# Crystals that contain hafnium and their band gaps

Below are band gaps of 8 crystals that contain hafnium, calculated with HSE06@PBE using GPAW. Before these calculations, all structures had been relaxed with PBE. The mean atomic mass follows directly from each formula and is not a result of the calculations.

| crystal | structure | band gap (eV) | mean atomic mass (u) |
|---|---|---|---|
| HfSi2SnO8 | P-4 | 5.4 | 40.1 |
| HfSn3O8 | P2/m | 3.0 | 55.2 |
| ZrHfO4 | P2_1/m | 6.2 | 55.6 |
| ZrHf2MoO8 | Amm2 | 2.8 | 56.0 |
| Hf3SiO8 | C2/m | 4.5 | 57.6 |
| Y2Hf2O7 | Fd-3m | 5.0 | 58.8 |
| HfSnO4 | Pmn2_1 | 3.8 | 60.2 |
| HfO2 | Pca2_1 | 6.2 | 70.2 |

No clear trend links band gap to mean atomic mass in this set.